For 8 films with (0001) faces, we calculated the surface energy and mean nearest-neighbour distance with MACE-MPA-0+D3(BJ) as implemented in MACE.

| crystal | crystal structure | film | surface energy (J/m²) | mean nearest-neighbour distance (Å) |
|---|---|---|---|---|
| ScInO3(0001) | R-3 | 4.8 Å | 1.669 | 2.0329 |
| Al2O3(0001) | R-3c | 4.4 Å | 2.161 | 1.7427 |
| GaInO3(0001) | R-3 | 14.1 Å | 1.552 | 1.9958 |
| Y2O3(0001) | P-3m1 | 11.6 Å | 1.075 | 2.2834 |
| Ga2O3(0001) | R-3c | 4.5 Å | 1.471 | 1.8376 |
| SiO2(0001) | P3_221 | 5.5 Å | 2.415 | 1.5823 |
| Si3N4(0001) | P6_3/m | 7.3 Å | 3.144 | 1.6834 |
| In2O3(0001) | R-3c | 14.5 Å | 1.465 | 2.1091 |

There is a tendency for the surface energy to be lower where the mean nearest-neighbour distance is larger. The tendency does not hold for ScInO3(0001) and Ga2O3(0001). Although ScInO3(0001) has a larger mean nearest-neighbour distance, 2.0329 Å compared with 1.8376 Å, its surface energy of 1.669 J/m² is higher than the 1.471 J/m² of Ga2O3(0001). Of all crystals listed, Y2O3(0001) has the largest mean nearest-neighbour distance (2.2834 Å), while SiO2(0001) has the smallest mean nearest-neighbour distance (1.5823 Å).